The density and volume per atom of crystals of space group P3m1

We computed the density and volume per atom of 19 crystals of space group P3m1 at the PBEsol level in VASP, and the table gathers the values. The mean atomic mass is not produced by the calculations but is fixed by the formula.

| crystal | mean atomic mass (u) | density (g/cm³) | volume per atom (Å³) |
|---|---|---|---|
| Hf2CoCuSn2 | 119.48 | 11.15 | 17.788 |
| PdPtSbAs | 124.55 | 10.93 | 18.914 |
| CoNi3GePb | 85.81 | 10.83 | 13.159 |
| GdLuO3 | 76.04 | 9.69 | 13.030 |
| ZrNbCN | 52.54 | 7.58 | 11.507 |
| ScIn5N6 | 58.59 | 6.37 | 15.263 |
| Li3Ag3BrF5 | 43.28 | 5.87 | 12.234 |
| GaIn2As3 | 87.35 | 5.49 | 26.405 |
| B3Sb2P | 51.15 | 5.38 | 15.775 |
| Y3ScO6 | 40.77 | 5.35 | 12.662 |
| Ca2Mg4Bi3Sb | 92.61 | 5.29 | 29.062 |
| AlB2Sb2P | 53.85 | 4.96 | 18.015 |
| Ga3AlAs4 | 66.98 | 4.89 | 22.760 |
| GaInSbP3 | 66.54 | 4.57 | 24.195 |
| YAl2GaN4 | 33.58 | 4.51 | 12.352 |
| BAsPN | 32.68 | 3.95 | 13.736 |
| Si6GeSn | 44.98 | 3.40 | 21.997 |
| Mg6TeSe4S | 51.78 | 3.23 | 26.613 |
| K3NaTeSO8 | 30.57 | 3.15 | 16.109 |

The density ranges from 3.15 g/cm³ for K3NaTeSO8 to 11.15 g/cm³ for Hf2CoCuSn2. As a rule, though not a strict one, the density increases along with the mean atomic mass. GaInSbP3 and Li3Ag3BrF5 run against this pattern. GaInSbP3 has the higher mean atomic mass (66.54 u vs. 43.28 u), and still its density, 4.57 g/cm³, is lower than the 5.87 g/cm³ found for Li3Ag3BrF5. Although the atoms of GaInSbP3 are heavier, it is the less dense of the two because they take up more room, at 24.195 Å³ per atom against 12.234 Å³ for Li3Ag3BrF5. A second exception is Ca2Mg4Bi3Sb, which has a higher mean atomic mass than ZrNbCN (92.61 u against 52.54 u), yet its density is lower than that of ZrNbCN (5.29 g/cm³ against 7.58 g/cm³). Since density is the mean atomic mass divided by the volume per atom, the more spacious packing of Ca2Mg4Bi3Sb (29.062 Å³, against 11.507 Å³ for ZrNbCN) explains why it is less dense despite its heavier atoms.